## Formation energy and lattice parameter c of crystals of space group P4/mmm that contain fluorine

Using optB86b-vdW as implemented in VASP, we computed the formation energy and lattice parameter c of 6 crystals of space group P4/mmm that contain fluorine, and the table shows them side by side.

```
crystal  formation energy (eV/atom)  c (Å)
TlCoF3                        -1.82   4.17
RbWAs2F                       -0.51   4.38
RbWP2F                        -0.61   4.46
RbWN2F                        -0.91   4.35
KCoF3                         -2.31   4.09
RbCoF3                        -2.30   4.15
```

Crystals with a higher formation energy tend to have a larger lattice parameter c as well. One pair that goes against it is RbWAs2F and RbWP2F. Although RbWAs2F has the higher formation energy, -0.51 eV/atom compared with -0.61 eV/atom, its lattice parameter c of 4.38 Å is smaller than the 4.46 Å of RbWP2F. No simple trend in lattice parameter c appears down the group: RbWN2F 4.35 Å, RbWP2F 4.46 Å, RbWAs2F 4.38 Å. No other crystal in the table reaches the lattice parameter c of RbWP2F, 4.46 Å, and none falls below that of KCoF3, 4.09 Å.

A calculation can describe a crystal without showing that it can be made. Some of the crystals here exist only on paper.